Screening crystals of two elements by mean nearest-neighbour distance, Drude plasma energy and product of resistivity and mean free path

This screening covered 6 crystals of two elements. Their mean nearest-neighbour distance, Drude plasma energy and product of resistivity and mean free path were computed with PBE+D3 in VASP 6.6.1 and are collected in the table. The mean atomic mass column needs no calculation, since it is fixed by the formula of each crystal.

| crystal | structure | mean atomic mass (u) | mean nearest-neighbour distance (Å) | Drude plasma energy (eV) | resistivity × mean free path (×10⁻¹⁶ Ω m²) |
|---|---|---|---|---|---|
| SrLi | CsCl type | 47.28 | 3.67 | 4.616 | 12.770 |
| LaTe | rock salt | 133.25 | 3.22 | 4.892 | 13.939 |
| InTe | rock salt | 121.21 | 3.12 | 6.608 | 11.969 |
| LiPb | CsCl type | 107.07 | 3.04 | 9.294 | 8.365 |
| LaS | rock salt | 85.48 | 2.91 | 5.809 | 11.050 |
| ZnAu | CsCl type | 131.18 | 2.74 | 9.410 | 8.271 |

Where the product of resistivity and mean free path is larger, the Drude plasma energy is usually lower. LaTe goes against the trend when set beside SrLi. Its product of resistivity and mean free path is larger, 13.939 ×10⁻¹⁶ Ω m² against 12.770 ×10⁻¹⁶ Ω m², while its Drude plasma energy is higher, 4.892 eV against 4.616 eV. The Drude plasma energy ranges from 4.616 eV for SrLi to 9.410 eV for ZnAu. Averaged over the 3 crystals that have the rock-salt structure, the Drude plasma energy is 5.770 eV. For the remaining crystals the mean is 7.773 eV.